For 11 films with (11-20) faces I computed work function and density of states near the Fermi level at the PBEsol level in CP2K. The table gives the values. All structures used here had first been relaxed with r2SCAN.

```
crystal           crystal structure   film  work function (eV)  DOS within 0.2 eV of the Fermi level (states/eV per atom)
NbAlN2(11-20)                  R-3m  8.7 Å                3.61                                                      0.189
Hf2Ti2C3N(11-20)               R-3m  7.9 Å                3.66                                                      0.304
TaSi2C3(11-20)                 P3m1  8.5 Å                4.43                                                      0.349
Cu2Ag(11-20)                  P-3m1  4.0 Å                4.54                                                      0.404
Cd2SeS(11-20)                  R-3m  5.9 Å                5.03                                                      0.428
Ag3Pd(11-20)                  P-6m2  8.4 Å                4.45                                                      0.456
AgPtBi2(11-20)                P-3m1  8.9 Å                4.44                                                      0.477
TaMoC2(11-20)                 P-6m2  8.9 Å                4.12                                                      0.528
Ni2BiAs(11-20)                P-6m2  3.8 Å                4.14                                                      0.593
ZrHf2CN(11-20)                  R3m  4.9 Å                3.41                                                      0.895
NiRu(11-20)                    R-3m  9.1 Å                4.63                                                      1.782
```

Of all the crystals, NiRu(11-20) has the highest density of states near the Fermi level, at 1.782 states/eV per atom, and NbAlN2(11-20) has the lowest, at 0.189 states/eV per atom. In this table, knowing the density of states near the Fermi level of a crystal tells me little about its work function.